Crystals that contain zinc: mean nearest-neighbour distance, density and minimum direct gap

The following table collects the calculated mean nearest-neighbour distance, density and minimum direct gap of 12 crystals that contain zinc. The calculations were carried out in CP2K 2026.2 at the revPBE+D3(BJ) level. The mean atomic mass is determined by the formula alone and requires no calculation.

```
crystal	mean nearest-neighbour distance (Å)	mean atomic mass (u)	density (g/cm³)	minimum direct gap (eV)
Zn3CdF8 (C2/m)	2.068	38	4.891	3.18
ZnS (wurtzite)	2.319	49	4.210	2.35
Zn2SeS (P3m1)	2.350	60	4.833	1.67
Mg3ZnO4 (P4/mmm)	2.105	25	4.393	3.60
ZnF2 (fluorite)	2.197	34	5.255	4.19
Mg3ZnO4 (R-3m)	2.115	25	4.391	3.25
ZnIn2O4 (spinel)	2.088	51	6.494	1.26
Mg3ZnO4 (Pm-3m)	2.122	25	4.393	3.46
Zn3Sb2O8 (P2_1/c)	1.955	44	5.412	1.03
MgZnO2 (P4/mmm)	2.131	30	5.218	2.89
Zn2As2O7 (C2/m)	1.773	36	4.850	2.23
Zn2SeS (P-4m2)	2.357	60	4.843	1.78
```

With respect to the minimum direct gap, the extremes are ZnF2 at 4.19 eV and Zn3Sb2O8 at 1.03 eV. The mean atomic mass and the minimum direct gap tend to move in opposite directions across the table. Of ZnF2 and Mg3ZnO4 (R-3m), it is ZnF2 that has the higher mean atomic mass (34 u, against 25 u for Mg3ZnO4 (R-3m)). Its minimum direct gap, however, is larger: 4.19 eV against 3.25 eV. Likewise, Zn2SeS (P-4m2) has a higher mean atomic mass than Zn3Sb2O8, at 60 u compared with 44 u, but the minimum direct gap of Zn2SeS (P-4m2) (1.78 eV) is larger than that of Zn3Sb2O8 (1.03 eV). A mean minimum direct gap of 3.30 eV is found for the 4 crystals that contain magnesium, and one of 2.21 eV for the rest.